We calculated the ionisation energy, band gap and electron affinity of 13 films that contain sulfur with PBEsol, using GPAW. The results are summarized in the table. Before these calculations, all structures were relaxed with r2SCAN.

| crystal | crystal structure | film | ionisation energy (eV) | band gap (eV) | electron affinity (eV) |
|---|---|---|---|---|---|
| Pb2SeS(110) | P4/mmm | 12.0 Å | 4.4 | 1.18 | 3.27 |
| GeSnSeS(11-20) | R3m | 8.0 Å | 4.7 | 0.89 | 3.77 |
| Ca3SeS2(11-20) | P-6m2 | 8.0 Å | 4.7 | 2.25 | 2.42 |
| GaInTeS2(010) | Imm2 | 7.5 Å | 5.0 | 1.89 | 3.10 |
| HgGeS(11-20) | P3m1 | 8.9 Å | 5.0 | 0.61 | 4.42 |
| NaYS2(11-20) | R-3m | 7.9 Å | 5.0 | 2.36 | 2.67 |
| Hg3TeS2(11-20) | P3m1 | 8.8 Å | 5.3 | 0.77 | 4.53 |
| HgPbS2(11-20) | R3m | 6.1 Å | 5.4 | 1.31 | 4.05 |
| Cd3TeSeS(100) | Imm2 | 6.5 Å | 5.4 | 1.27 | 4.14 |
| InTlS2(100) | I4/mcm | 3.9 Å | 5.6 | 1.41 | 4.14 |
| ZrSeS(110) | Imma | 10.7 Å | 5.8 | 0.55 | 5.24 |
| Cd3SeS2(100) | Imm2 | 10.4 Å | 5.9 | 1.43 | 4.47 |
| Zn2BeS3(11-20) | P3m1 | 3.7 Å | 6.4 | 3.62 | 2.79 |

In most cases, a crystal whose band gap is larger has a smaller electron affinity. One exception is Cd3SeS2(100). Its band gap of 1.43 eV is larger than the 0.89 eV of GeSnSeS(11-20), but its electron affinity, 4.47 eV, is larger than that of GeSnSeS(11-20), 3.77 eV.

The largest band gap in the table belongs to Zn2BeS3(11-20), at 3.62 eV, and the smallest to ZrSeS(110), at 0.55 eV. Taking only the 3 crystals that contain mercury, the band gap averages 0.90 eV. The remaining crystals average 1.69 eV.